# Computed density and Young's modulus of crystals of space group P-62m

Calculations with PET-OMat-S in UPET 0.3.1 supplied the density and Young's modulus shown here for 8 crystals of space group P-62m.

| crystal | density (g/cm³) | Young's modulus (GPa) |
|---|---|---|
| LiMg2 | 1.4 | 36.23 |
| LiMgP | 2.2 | 104.17 |
| Sc3Al3Ga2Ir | 5.7 | 164.65 |
| Ti3Co3Si2Ge | 6.2 | 222.47 |
| CrGaP | 6.4 | 122.01 |
| Zr6TeSe5 | 7.2 | 184.02 |
| PdIrSi | 12.5 | 136.68 |
| Ta6Si2B | 13.7 | 301.37 |

In general, a higher Young's modulus goes with a higher density in this table. For Ti3Co3Si2Ge (Young's modulus 222.47 GPa, density 6.2 g/cm³) and PdIrSi (Young's modulus 136.68 GPa, density 12.5 g/cm³), the tendency fails: the higher Young's modulus belongs to Ti3Co3Si2Ge, yet its density is lower. Ta6Si2B has the highest density in the table, at 13.7 g/cm³, and LiMg2 the lowest, at 1.4 g/cm³.